# Calculated density of states near the Fermi level and degree of spin polarisation near the Fermi level for crystals that contain germanium

Calculations with revTPSS, run in VASP, gave the density of states near the Fermi level and degree of spin polarisation near the Fermi level of 8 crystals that contain germanium, which are listed in the table. Structural relaxation had been carried out earlier with PBEsol, and the relaxed structures were used as given.

```
crystal       structure  DOS within 0.2 eV of the Fermi level (states/eV per atom)  degree of spin polarisation (%)
Co3Pd3Si2Ge          Pm                                                       0.66                             49.4
MnCoNiGe          F-43m                                                       0.84                             47.2
Fe2Ge          P6_3/mmc                                                       0.88                             39.0
MnNiRhGe          F-43m                                                       0.77                             34.7
MnGa2GeO6         P-6m2                                                       0.09                             33.9
Fe3Ge          P6_3/mmc                                                       0.55                             23.1
VNi2Pd3SiGe2         Pm                                                       0.61                             19.4
MnNiPdGe          F-43m                                                       0.53                             15.8
```

The highest density of states near the Fermi level in the table was found for Fe2Ge (0.88 states/eV per atom), the lowest density of states near the Fermi level for MnGa2GeO6 (0.09 states/eV per atom). On the whole, the degree of spin polarisation near the Fermi level was higher where the density of states near the Fermi level was higher, although the tendency was not strict.

Comparing Fe2Ge with Co3Pd3Si2Ge went against the tendency: the density of states near the Fermi level of Fe2Ge was higher (0.88 states/eV per atom against 0.66 states/eV per atom), yet its degree of spin polarisation near the Fermi level was lower (39.0 % against 49.4 %). A further deviation appeared when VNi2Pd3SiGe2 was compared with MnGa2GeO6. The degree of spin polarisation near the Fermi level of VNi2Pd3SiGe2 came out lower (19.4 % against 33.9 %), although VNi2Pd3SiGe2 had the higher density of states near the Fermi level (0.61 states/eV per atom against 0.09 states/eV per atom).